The table below lists the maximum atomic spin moment, degree of spin polarisation near the Fermi level and density of states near the Fermi level of 6 crystals that contain sulfur, all calculated with LDA in SIESTA. Structure relaxation was done in an earlier step, using PBEsol.

| crystal | structure | max. spin moment of an atom (μB) | degree of spin polarisation (%) | DOS within 0.2 eV of the Fermi level (states/eV per atom) |
|---|---|---|---|---|
| ZnCoSO | P3m1 | 2.41 | 86 | 0.83 |
| NbCrS4 | Cmmm | 2.13 | 17 | 0.55 |
| Mn2ZnS3 | Immm | 3.78 | 23 | 0.56 |
| MnCoS2 | R-3m | 3.64 | 45 | 0.79 |
| Ca2V2S3O3 | Fmm2 | 0.74 | 51 | 0.49 |
| Sr2CoCu2S2O2 | I4/mmm | 1.50 | 69 | 0.42 |

The highest density of states near the Fermi level in this set belongs to ZnCoSO (0.83 states/eV per atom). The lowest belongs to Sr2CoCu2S2O2 (0.42 states/eV per atom). Looking at density of states near the Fermi level and maximum atomic spin moment side by side, most crystals with a higher density of states near the Fermi level also show a larger maximum atomic spin moment.

One exception is ZnCoSO. Its density of states near the Fermi level is higher than that of Mn2ZnS3 (0.83 states/eV per atom against 0.56 states/eV per atom), yet its maximum atomic spin moment is smaller (2.41 μB against 3.78 μB). Similar density of states near the Fermi level does not guarantee similar maximum atomic spin moment: NbCrS4 has 0.55 states/eV per atom and 2.13 μB, while Mn2ZnS3 has 0.56 states/eV per atom and 3.78 μB. The mean density of states near the Fermi level is 0.68 states/eV per atom for the 3 crystals that contain cobalt and 0.53 states/eV per atom for all the others.